This data set lists the mean nearest-neighbour distance and Poisson's ratio of 14 crystals that contain scandium, all calculated with SevenNet-0+D3(BJ) in SevenNet 0.13.0.

```
crystal      structure  mean nearest-neighbour distance (Å)  Poisson's ratio
ScAlO3            C2/m                               1.8330            0.298
ScInCu2O4         C2/m                               1.9189            0.394
YScTaNbO8           P2                               1.9765            0.332
Y2ScAlO6          C2/m                               1.9902            0.325
ScTaO4            P2_1                               2.0277            0.288
MgSc4ZnO8        F-43m                               2.0532            0.315
Sc3InO6             Pc                               2.0867            0.309
ScInO3             R3m                               2.0917            0.353
Sc3AlIn2N6        C2/m                               2.1797            0.303
Sc4AlN5           R-3m                               2.1820            0.290
YScAlN3           P3m1                               2.2103            0.310
YScInN3           Cmcm                               2.2789            0.292
YScInN3           Cmmm                               2.3015            0.289
Sc2Sb2Te5Se        R3m                               2.8959            0.356
```

Of all entries, Sc2Sb2Te5Se has the largest mean nearest-neighbour distance, at 2.8959 Å, while ScAlO3 has the smallest mean nearest-neighbour distance, at 1.8330 Å. No clear trend connects the mean nearest-neighbour distance with the Poisson's ratio here.